In the table that follows, 6 crystals that contain fluorine are listed together with their volume per atom and density of states near the Fermi level, as calculated with RPBE in SIESTA. Volumes obtained with RPBE are usually slightly larger than the measured ones, so the densities come out slightly too low.

| crystal | structure | volume per atom (Å³) | DOS within 0.2 eV of the Fermi level (states/eV per atom) |
|---|---|---|---|
| MoSnO4F2 | Pmmm | 16.1 | 0.230 |
| ZrMoO4F2 | Pmmm | 16.4 | 0.245 |
| HfMoO4F2 | Pmmm | 16.2 | 0.259 |
| Sr2Ti2Sb2OF2 | I4/mmm | 20.9 | 0.412 |
| ZrCrF6 | Fm-3m | 18.1 | 0.537 |
| ZrCoF6 | Fm-3m | 17.4 | 0.913 |

- The density of states near the Fermi level ranges from 0.230 states/eV per atom for MoSnO4F2 to 0.913 states/eV per atom for ZrCoF6.
- In general, a higher density of states near the Fermi level is accompanied by a larger volume per atom, although the relation is not strict.
- Comparison of ZrCoF6 with Sr2Ti2Sb2OF2 shows a departure from this pattern. The density of states near the Fermi level of ZrCoF6 is higher (0.913 states/eV per atom compared with 0.412 states/eV per atom), whereas its volume per atom is smaller (17.4 Å³ compared with 20.9 Å³).
- Of the crystals listed, 3 contain molybdenum. Their mean density of states near the Fermi level is 0.245 states/eV per atom, against 0.621 states/eV per atom for the others.